Films with (010) faces: surface energy and mean nearest-neighbour distance

Listed below are 20 films with (010) faces together with their surface energy and mean nearest-neighbour distance, as calculated in MACE at the MACE-MPA-0 level.

| crystal | crystal structure | film | surface energy (J/m²) | mean nearest-neighbour distance (Å) |
|---|---|---|---|---|
| PtSi(010) | Pnma | 9.1 Å | 1.5 | 2.40 |
| CoNiB(010) | Ima2 | 7.4 Å | 3.1 | 2.03 |
| GaIn2Sb2As(010) | Cm | 9.0 Å | 0.4 | 2.61 |
| NiPtGe2(010) | P2_1/m | 7.2 Å | 1.1 | 2.40 |
| ZrGeO4(010) | P2_1/c | 7.0 Å | 0.9 | 1.87 |
| TlAgTe(010) | Pnma | 9.7 Å | 0.2 | 2.92 |
| TaAsP(010) | C2/m | 5.0 Å | 1.6 | 2.42 |
| Ba2SiGe(010) | Amm2 | 5.0 Å | 0.5 | 2.87 |
| Ti2NbCN2(010) | Imm2 | 6.4 Å | 1.5 | 2.09 |
| Al2AsN(010) | Cm | 5.4 Å | 0.7 | 2.00 |
| TiSnO4(010) | Cmmm | 6.7 Å | 0.6 | 1.97 |
| Sc2TiSiO7(010) | Cm | 8.8 Å | 1.3 | 1.79 |
| Co2Rh(010) | Immm | 5.4 Å | 2.4 | 2.49 |
| ZrHfO4(010) | Pc | 10.6 Å | 1.0 | 2.03 |
| Au2O3(010) | Fdd2 | 9.6 Å | 1.0 | 2.00 |
| MgHgS2(010) | Cm | 10.3 Å | 0.3 | 2.46 |
| Pd5PtSi3(010) | Amm2 | 11.1 Å | 1.4 | 2.44 |
| Al6Sb3As2P(010) | Cm | 12.5 Å | 0.5 | 2.47 |
| MgZnCdO3(010) | Cm | 6.6 Å | 0.9 | 1.97 |
| FeCo(010) | P2_1/m | 8.0 Å | 2.4 | 2.39 |

The mean nearest-neighbour distance ranges from 1.79 Å for Sc2TiSiO7(010) up to 2.92 Å for TlAgTe(010). Knowing the surface energy of a crystal here tells us little about its mean nearest-neighbour distance.